**Density and volume per atom in elemental crystals, computed values**

This table holds the density and volume per atom of 13 elemental crystals. The numbers come from PBE calculations run in the unnamed code.

```json
[
  {"crystal": "Rb", "structure": "P4_132", "density (g/cm³)": 1.46, "volume per atom (Å³)": 97.24},
  {"crystal": "Rb", "structure": "P-3m1", "density (g/cm³)": 1.62, "volume per atom (Å³)": 87.60},
  {"crystal": "P", "structure": "Fmm2", "density (g/cm³)": 2.91, "volume per atom (Å³)": 17.68},
  {"crystal": "Si", "structure": "Fmmm", "density (g/cm³)": 3.19, "volume per atom (Å³)": 14.64},
  {"crystal": "Ba", "structure": "diamond", "density (g/cm³)": 4.04, "volume per atom (Å³)": 56.50},
  {"crystal": "Ti", "structure": "Fddd", "density (g/cm³)": 4.61, "volume per atom (Å³)": 17.26},
  {"crystal": "As", "structure": "P4/mbm", "density (g/cm³)": 5.64, "volume per atom (Å³)": 22.07},
  {"crystal": "Cd", "structure": "Pmmm", "density (g/cm³)": 6.83, "volume per atom (Å³)": 27.31},
  {"crystal": "Ta", "structure": "Cmce", "density (g/cm³)": 15.75, "volume per atom (Å³)": 19.08},
  {"crystal": "Pt", "structure": "Cmce", "density (g/cm³)": 19.91, "volume per atom (Å³)": 16.27},
  {"crystal": "Ir", "structure": "I4/mmm", "density (g/cm³)": 21.32, "volume per atom (Å³)": 14.97},
  {"crystal": "Os", "structure": "bcc", "density (g/cm³)": 21.36, "volume per atom (Å³)": 14.79},
  {"crystal": "Ir", "structure": "P3m1", "density (g/cm³)": 21.98, "volume per atom (Å³)": 14.52}
]
```

The volume per atom is largest for Rb (P4_132) (97.24 Å³) and smallest for Ir (P3m1) (14.52 Å³). Compare the density and volume per atom columns. Mostly, where the density is higher, the volume per atom is smaller.

The trend is not strict. For Ta the density is 15.75 g/cm³, for Si it is 3.19 g/cm³. So Ta has the higher density. But the volume per atom of Ta (19.08 Å³) is larger than that of Si (14.64 Å³). Density is the mean atomic mass over the volume per atom. For Ta the mean mass is 180.9 u. For Si it is 28.1 u. The heavier atoms make Ta denser, although its volume per atom is larger.